Listed are 8 crystals of two elements and their bulk modulus, mean nearest-neighbour distance and longitudinal speed of sound. The calculations used PET-OMat-S and were carried out in UPET.

```
crystal	bulk modulus (GPa)	mean nearest-neighbour distance (Å)	longitudinal speed of sound (km/s)
LuBi (rock salt)	50.4	3.12	2.848
MgS (wurtzite)	55.0	2.46	6.226
Co2Ir (Immm)	100.3	2.54	4.370
SbO (Pm-3m)	108.0	2.33	4.817
FePd3 (C2/m)	139.3	2.65	4.617
Co7W (Fm-3m)	186.9	2.52	5.458
Al2O3 (Fdd2)	192.6	1.82	9.340
HfN (rock salt)	254.5	2.27	5.628
```

HfN has the highest bulk modulus in the table, 254.5 GPa. The lowest bulk modulus belongs to LuBi, at 50.4 GPa. Crystals with a larger mean nearest-neighbour distance tend to have a lower bulk modulus. Not every crystal fits. FePd3 has the larger mean nearest-neighbour distance (2.65 Å, against 2.46 Å for MgS) but the higher bulk modulus (139.3 GPa, against 55.0 GPa). Co7W and SbO also go against the tendency. Co7W has the larger mean nearest-neighbour distance (2.52 Å against 2.33 Å), yet its bulk modulus is higher than that of SbO: 186.9 GPa against 108.0 GPa. The mean nearest-neighbour distance alone does not settle the bulk modulus. Co2Ir and Co7W are close in mean nearest-neighbour distance (2.54 Å, 2.52 Å) yet differ clearly in bulk modulus (100.3 GPa, 186.9 GPa).